Calculated mean nearest-neighbour distance, density of states near the Fermi level, surface energy and work function for films that contain silicon

For 11 films that contain silicon, the table gives the mean nearest-neighbour distance, density of states near the Fermi level, surface energy and work function as calculated with PBEsol in Quantum ESPRESSO 7.5.

| crystal | crystal structure | film | mean nearest-neighbour distance (Å) | DOS within 0.2 eV of the Fermi level (states/eV per atom) | surface energy (J/m²) | work function (eV) |
|---|---|---|---|---|---|---|
| LaMnSi(100) | P4/nmm | 8.0 Å | 2.47 | 1.0 | 1.3 | 2.931 |
| TiSi(100) | Cmmm | 5.4 Å | 2.63 | 0.9 | 1.8 | 3.995 |
| SiGe2Pb(11-20) | P3m1 | 4.1 Å | 2.44 | 0.6 | 0.6 | 4.497 |
| W2MoSi6(100) | Fmmm | 4.5 Å | 2.53 | 0.6 | 2.5 | 4.598 |
| ScSi(001) | Cmcm | 10.9 Å | 2.56 | 0.5 | 1.6 | 3.750 |
| CoNiSi4(11-20) | R-3m | 3.8 Å | 2.28 | 0.5 | 1.7 | 4.733 |
| Ta2WSi6(001) | C222 | 19.6 Å | 2.55 | 0.5 | 2.5 | 4.107 |
| CaSi2(11-20) | R-3m | 3.8 Å | 2.50 | 0.5 | 1.0 | 3.641 |
| TiSi2(001) | Cmcm | 7.1 Å | 2.45 | 0.5 | 1.9 | 4.494 |
| CoAgSi4(11-20) | R-3m | 5.7 Å | 2.29 | 0.4 | 1.2 | 4.775 |
| Co2NiSi6(10-10) | P-3m1 | 13.1 Å | 2.27 | 0.4 | 2.1 | 4.941 |

TiSi(100) tops the table in mean nearest-neighbour distance with 2.63 Å, while Co2NiSi6(10-10) is at the bottom with 2.27 Å. Where the mean nearest-neighbour distance is larger, the work function is usually smaller. TiSi(100) goes against this: its mean nearest-neighbour distance is larger than that of LaMnSi(100) (2.63 Å against 2.47 Å), yet its work function is larger (3.995 eV against 2.931 eV). W2MoSi6(100) also deviates. Its mean nearest-neighbour distance of 2.53 Å is larger than the 2.45 Å of TiSi2(001), but its work function of 4.598 eV is larger than the 4.494 eV of TiSi2(001).